### Surface energy and mean nearest-neighbour distance of films with (100) faces

The values in the following table, the surface energy and mean nearest-neighbour distance of 10 films with (100) faces, were obtained from MACE-MPA-0 calculations in MACE.

| crystal | crystal structure | film | surface energy (J/m²) | mean nearest-neighbour distance (Å) |
|---|---|---|---|---|
| GaRu3(100) | I4/mmm | 5.6 Å | 2.21 | 2.6572 |
| NbV(100) | Cmmm | 4.8 Å | 2.22 | 2.5899 |
| ScVAlAs(100) | Pmn2_1 | 3.7 Å | 1.04 | 2.5701 |
| GaIn2As2P(100) | Imm2 | 6.3 Å | 0.51 | 2.4737 |
| KNi2Se2(100) | I4/mmm | 3.9 Å | 0.20 | 2.4697 |
| MnFeNi2(100) | I-4m2 | 7.1 Å | 2.35 | 2.4576 |
| NiRuSi2(100) | P2_1 | 13.8 Å | 1.60 | 2.3668 |
| ZnP2(100) | Pna2_1 | 4.6 Å | 0.57 | 2.2483 |
| MgZn3Cd2O6(100) | C2 | 10.1 Å | 0.79 | 1.9957 |
| Mg4ZnO5(100) | C2/m | 8.6 Å | 2.62 | 1.9938 |

For these crystals, there is no evident connection between the mean nearest-neighbour distance and the surface energy. Among these crystals, KNi2Se2(100) has the lowest surface energy, 0.20 J/m², and Mg4ZnO5(100) the highest, 2.62 J/m².